Films with (101) faces: density of states near the Fermi level and work function

Listed below are the density of states near the Fermi level and work function of 7 films with (101) faces. All values were calculated with r2SCAN+SOC using the unnamed code. Structures relaxed beforehand with r2SCAN were used.

\begin{tabular}{lrrrr}
\hline
crystal & crystal structure & film & DOS within 0.2 eV of the Fermi level (states/eV per atom) & work function (eV) \\
\hline
Ti2MoGe2(101) & P4/mbm & 12.3 Å & 0.6 & 3.998 \\
Nb8Ru(101) & I4/mmm & 6.1 Å & 1.1 & 3.615 \\
Ni4Mo(101) & I4/m & 8.9 Å & 1.0 & 4.755 \\
Zr2Rh(101) & I4/mcm & 4.2 Å & 1.1 & 3.610 \\
Th2Al(101) & I4/mcm & 4.5 Å & 1.5 & 3.227 \\
Nb8Au(101) & I4/mmm & 9.5 Å & 1.1 & 3.612 \\
WMo8(101) & I4/mmm & 8.9 Å & 0.8 & 3.835 \\
\hline
\end{tabular}

Where the density of states near the Fermi level is higher, the work function is usually smaller. Ni4Mo(101) does not follow this tendency. Compared with Ti2MoGe2(101), it has the higher density of states near the Fermi level (1.0 states/eV per atom against 0.6 states/eV per atom), but the larger work function (4.755 eV against 3.998 eV). The 3 crystals that contain molybdenum have a mean work function of 4.196 eV, the others one of 3.516 eV. A work function of 4.755 eV is calculated for Ni4Mo(101), the largest value in the table. The smallest, 3.227 eV, belongs to Th2Al(101).